In this example we consider 10 films with (11-20) faces. For each of them the density of states near the Fermi level and work function were calculated at the PBEsol level using VASP, and the results are collected in the following table.

| crystal | crystal structure | film | DOS within 0.2 eV of the Fermi level (states/eV per atom) | work function (eV) |
|---|---|---|---|---|
| PtRu(11-20) | WC type | 5.5 Å | 1.66 | 5.0 |
| PdSe(11-20) | NiAs type | 5.7 Å | 0.52 | 5.0 |
| AlCo2Si2(11-20) | P-3m1 | 5.8 Å | 0.59 | 4.9 |
| Cd2NF(11-20) | R-3m | 5.2 Å | 0.48 | 4.7 |
| AlInSbN(11-20) | P3m1 | 9.7 Å | 0.12 | 4.4 |
| LiSn2As2(11-20) | – | 8 Å, Sn at the surface | 0.31 | 4.1 |
| Nb2CN(11-20) | P-6m2 | 8.9 Å | 0.65 | 4.0 |
| HfTaNbC3(11-20) | P3m1 | 6.4 Å | 0.41 | 4.0 |
| HfTi2(11-20) | P-6m2 | 4.7 Å | 1.92 | 3.8 |
| SrLaAl4Ge4(11-20) | – | 8 Å, Sr at the surface | 0.49 | 3.4 |

If we compare density of states near the Fermi level and work function, no consistent pattern emerges in this set.